The mean nearest-neighbour distance and density of states near the Fermi level of 9 crystals of space group P6_3/mmc were calculated with r2SCAN+D3(BJ)-ATM in the unnamed code and are tabulated below. Unlike the other quantities, the mean atomic mass is taken from the formula rather than calculated.

```json
[
  {"crystal": "TaS2", "mean atomic mass (u)": 81.69, "mean nearest-neighbour distance (Å)": 2.468, "DOS within 0.2 eV of the Fermi level (states/eV per atom)": 0.73},
  {"crystal": "LaGaAu", "mean atomic mass (u)": 135.20, "mean nearest-neighbour distance (Å)": 2.862, "DOS within 0.2 eV of the Fermi level (states/eV per atom)": 0.71},
  {"crystal": "MoN", "mean atomic mass (u)": 54.98, "mean nearest-neighbour distance (Å)": 2.152, "DOS within 0.2 eV of the Fermi level (states/eV per atom)": 0.36},
  {"crystal": "DyZnTl", "mean atomic mass (u)": 144.09, "mean nearest-neighbour distance (Å)": 2.873, "DOS within 0.2 eV of the Fermi level (states/eV per atom)": 1.30},
  {"crystal": "RuSe2", "mean atomic mass (u)": 86.34, "mean nearest-neighbour distance (Å)": 2.488, "DOS within 0.2 eV of the Fermi level (states/eV per atom)": 0.85},
  {"crystal": "ScZnTl", "mean atomic mass (u)": 104.91, "mean nearest-neighbour distance (Å)": 2.794, "DOS within 0.2 eV of the Fermi level (states/eV per atom)": 0.63},
  {"crystal": "Ti2GeC", "mean atomic mass (u)": 45.09, "mean nearest-neighbour distance (Å)": 2.268, "DOS within 0.2 eV of the Fermi level (states/eV per atom)": 0.38},
  {"crystal": "LaZnTl", "mean atomic mass (u)": 136.22, "mean nearest-neighbour distance (Å)": 2.954, "DOS within 0.2 eV of the Fermi level (states/eV per atom)": 0.48},
  {"crystal": "Ru2B3", "mean atomic mass (u)": 46.91, "mean nearest-neighbour distance (Å)": 2.047, "DOS within 0.2 eV of the Fermi level (states/eV per atom)": 0.19}
]
```

The density of states near the Fermi level broadly follows the mean atomic mass: crystals whose mean atomic mass is higher mostly have a higher density of states near the Fermi level. LaZnTl departs from this: its mean atomic mass is higher than that of TaS2 (136.22 u against 81.69 u), yet its density of states near the Fermi level is lower (0.48 states/eV per atom against 0.73 states/eV per atom).